Density and mean nearest-neighbour distance for a set of crystals that contain gallium

The table below lists the density and mean nearest-neighbour distance of 7 crystals that contain gallium, as calculated with PBE+D3 in CP2K. It should be noted that the mean atomic mass is taken from the formula rather than from the calculations.

```
crystal,structure,density (g/cm³),mean nearest-neighbour distance (Å),mean atomic mass (u)
Ga4In2As5N,Cm,5.42,2.3539,74.76
Ga4SbP3,P-43m,4.51,2.4330,61.70
GaInAsP,P3m1,4.86,2.4594,72.61
LuGaAsP,Pmm2,5.58,2.5072,87.65
Ga2InAs3,I-4m2,5.26,2.5174,79.84
GaInAs2,Pmc2_1,5.28,2.5265,83.60
Ga2SbAs,P3m1,5.25,2.5404,84.03
```

- A higher density tends to go with a higher mean atomic mass in this table.
- An exception is found in Ga4In2As5N and Ga2SbAs: Ga4In2As5N has the higher density of the two (5.42 g/cm³ against 5.25 g/cm³), yet its mean atomic mass is lower than that of Ga2SbAs (74.76 u against 84.03 u).
- Heavier atoms would by themselves give Ga2SbAs the higher density. The volume per atom of Ga2SbAs, 26.57 Å³, is however sufficiently above that of Ga4In2As5N, 22.89 Å³, that Ga2SbAs is the less dense crystal, as follows from density being mean atomic mass divided by volume per atom.
- Averaged over the 3 crystals that contain phosphorus, the density is 4.98 g/cm³, and averaged over the others, 5.30 g/cm³.
- The density ranges from 4.51 g/cm³ for Ga4SbP3 to 5.58 g/cm³ for LuGaAsP.